This table summarises the distance to the site's neighbours, change in volume per atom and density of states near the Fermi level of 11 point defects in crystals that contain platinum. Each value comes from a PBE calculation run in VASP.

| crystal | crystal structure | defect | mean distance to neighbours (Å) | change in volume (%) | DOS within 0.4 eV of the Fermi level (states/eV per atom) |
|---|---|---|---|---|---|
| MgHgPtSi | P6_3mc | Zn-doped, cell of 32 atoms | 2.8268 | −1.1 | 0.348 |
| InCuPt2 | P4/mmm | 25% Sn | 2.8240 | 0.2 | 0.266 |
| Al2CoPt | P4/mmm | 25% Pd | 2.7928 | −0.2 | 0.407 |
| Al4Cu2PtRu | Cmm2 | 6.25% Fe | 2.7046 | −0.3 | 0.196 |
| CoNiPt2Si4 | Pm | 12.5% Ag, +0.5% biaxial strain in the (001) plane | 2.6771 | 0.4 | 0.289 |
| PtBi2 | P31m | Sb-doped, cell of 27 atoms | 2.6638 | −0.6 | 0.432 |
| Cu3Pt2Ir | P3m1 | 25% Ga | 2.6616 | −0.4 | 0.762 |
| NiPt3Si4 | Pm | 16.7% Ga | 2.6595 | 1.5 | 0.363 |
| PdPtSi2 | Cc | 12.5% Ga | 2.6581 | 0.7 | 0.252 |
| Ni3PtSi4 | P4mm | 16.7% Co | 2.5231 | −0.8 | 0.227 |
| NiPtSi2 | Pmn2_1 | 12.5% Fe | 2.5104 | −1.8 | 0.309 |

The largest distance to the site's neighbours in the table belongs to Zn-doped MgHgPtSi, at 2.8268 Å, and the smallest to NiPtSi2 with 12.5% Fe, at 2.5104 Å. In this table, the density of states near the Fermi level and the distance to the site's neighbours show no clear relationship. For the 4 entries that contain nickel, the mean distance to the site's neighbours comes to 2.5925 Å. For all other entries it is 2.7331 Å.